Below, the band gaps are listed for 11 crystals that contain indium. These values were obtained from calculations with r2SCANh in the unnamed code. The calculations were done on structures that had previously been relaxed with PBE. The mean atomic mass is listed for reference. It follows from the formula and is not a result of the calculations.

```json
[
  {"crystal": "ScAl2InO6 (P2_1/c)", "mean atomic mass (u)": 31.0, "band gap (eV)": 3.34},
  {"crystal": "LuGaIn2O6 (R3)", "mean atomic mass (u)": 57.0, "band gap (eV)": 3.29},
  {"crystal": "ScInN2 (R-3m)", "mean atomic mass (u)": 46.9, "band gap (eV)": 2.99},
  {"crystal": "ScInN2 (C2)", "mean atomic mass (u)": 46.9, "band gap (eV)": 2.79},
  {"crystal": "AlInCu2O4 (P-3m1)", "mean atomic mass (u)": 41.6, "band gap (eV)": 1.65},
  {"crystal": "ScInCu2O4 (P-3m1)", "mean atomic mass (u)": 43.9, "band gap (eV)": 1.64},
  {"crystal": "AlInCu2Se4 (P-3m1)", "mean atomic mass (u)": 73.1, "band gap (eV)": 1.57},
  {"crystal": "GaInCu2O4 (P-3m1)", "mean atomic mass (u)": 47.0, "band gap (eV)": 1.37},
  {"crystal": "AlIn3As2P2 (Amm2)", "mean atomic mass (u)": 72.9, "band gap (eV)": 1.33},
  {"crystal": "AlIn3Sb2P2 (Amm2)", "mean atomic mass (u)": 84.6, "band gap (eV)": 0.67},
  {"crystal": "GaInAs2 (P-4m2)", "mean atomic mass (u)": 83.6, "band gap (eV)": 0.50}
]
```

The mean atomic mass and the band gap broadly run in opposite directions: the crystals with a higher mean atomic mass mostly have a smaller band gap. This does not hold for LuGaIn2O6 and ScInCu2O4. The mean atomic mass of LuGaIn2O6 is higher (57.0 u against 43.9 u), but its band gap is larger, at 3.29 eV against 1.64 eV. The mean atomic mass is almost equal for ScInN2 (R-3m) (46.9 u) and GaInCu2O4 (47.0 u), whereas the band gap differs clearly, at 2.99 eV against 1.37 eV.